The table lists the net spin moment per atom and formation energy of 8 crystals that contain nickel, calculated with PBE in VASP.

```
crystal                net moment per atom (μB)  formation energy (eV/atom)
MnFe2Ni9 (P4/mmm)                         1.199                       -0.10
YZn2Fe2Ni (P6/mmm)                        0.777                       -0.11
NiAuPdPt (Cm)                             0.300                        0.06
La11CrNi3Ge6 (Cm)                         0.161                       -0.61
Lu4Ni9As5 (R-3m)                          0.000                       -0.56
La3Ni5Ge (Imma)                           0.000                       -0.39
Sc2Zr2Ni4Si7 (I4/mmm)                     0.000                       -0.77
Y6CoNi (Pmc2_1)                           0.000                       -0.20
```

As a tendency, the formation energy is higher where the net spin moment per atom is larger. La11CrNi3Ge6 breaks this tendency: its net spin moment per atom is larger than that of Y6CoNi (0.161 μB against 0.000 μB), yet its formation energy is lower (-0.61 eV/atom against -0.20 eV/atom).

Some of these crystals exist only on paper, and calculations like these do not show which can be made.